In the table I have put together the work function and mean nearest-neighbour distance of 16 films with (11-20) faces. I calculated every value myself in the unnamed plane-wave code at the PBEsol level.

| crystal | crystal structure | film | work function (eV) | mean nearest-neighbour distance (Å) |
|---|---|---|---|---|
| InBSbN(11-20) | R3m | 9.0 Å | 4.44 | 1.84 |
| TiV2C2(11-20) | – | 7 Å, Ti at the surface | 3.67 | 1.96 |
| W2CO(11-20) | P3m1 | 8.8 Å | 4.62 | 2.01 |
| ZrMoN2(11-20) | P-6m2 | 7.4 Å | 3.77 | 2.09 |
| Ta2Nb3WC3(11-20) | – | 9 Å, W at the surface | 3.81 | 2.12 |
| WN(11-20) | WC type | 8.5 Å | 4.54 | 2.12 |
| ZrHfCN(11-20) | R3m | 4.9 Å | 3.43 | 2.18 |
| GaBSb2(11-20) | R3m | 6.0 Å | 4.07 | 2.23 |
| Ta10B3P5C2(11-20) | – | 8 Å, C at the surface | 4.26 | 2.25 |
| CoNiSi4(11-20) | R-3m | 3.8 Å | 4.73 | 2.28 |
| Co2NiSi6(11-20) | P-3m1 | 7.5 Å | 5.06 | 2.29 |
| Nb2SbC(11-20) | P6_3/mmc | 6.6 Å | 4.07 | 2.30 |
| TiNiSi4(11-20) | R-3m | 7.3 Å | 4.59 | 2.32 |
| LaAlSi2(11-20) | P-3m1 | 10.4 Å | 3.68 | 2.60 |
| MgAu2Sn2Pb(11-20) | R3m | 6.9 Å | 4.15 | 2.76 |
| Tl5Bi3Sb2Te10(11-20) | – | 11 Å, Sb at the surface | 4.39 | 3.07 |

I could not find any clear relation between the mean nearest-neighbour distance and the work function in this table. I found the largest mean nearest-neighbour distance for Tl5Bi3Sb2Te10(11-20), at 3.07 Å, while the smallest belongs to InBSbN(11-20), at 1.84 Å.